For 13 crystals that contain hafnium, the table gives the shear modulus, longitudinal speed of sound and transverse speed of sound. These are calculated values, obtained with r2SCAN in VASP.

```
crystal           structure  shear modulus (GPa)  longitudinal speed of sound (km/s)  transverse speed of sound (km/s)
LuZrHf2                Pmm2                   57                                3.89                               2.3
HfS2                 Pca2_1                   51                                5.01                               2.7
HfAl                 P4/mmm                   70                                4.81                               2.8
HfNF           half-Heusler                   96                                5.89                               3.0
HfPbO3     cubic perovskite                   97                                5.51                               3.1
BaCaHf2O6              Pmm2                   87                                6.06                               3.4
HfSi2                  Cmcm                   99                                5.79                               3.5
ZrHfSi4                 P-1                   99                                6.44                               3.9
Mg4HfSiO8             F-43m                   78                                7.43                               4.0
Hf2SiN4              spinel                  162                                7.20                               4.2
ZrHfCN               P4/mmm                  199                                7.25                               4.5
HfV3C4                Pm-3m                  204                                8.38                               5.1
Y2HfB6                 R-3m                  189                                8.07                               5.3
```

The longitudinal speed of sound mostly follows the transverse speed of sound. Crystals whose transverse speed of sound is higher generally show a higher longitudinal speed of sound. The trend does not hold for HfAl compared with HfS2. Although HfAl has the higher transverse speed of sound, 2.8 km/s against 2.7 km/s, its longitudinal speed of sound of 4.81 km/s is lower than the 5.01 km/s of HfS2. At 8.38 km/s, HfV3C4 tops the table in longitudinal speed of sound, while LuZrHf2 sits at the bottom with 3.89 km/s.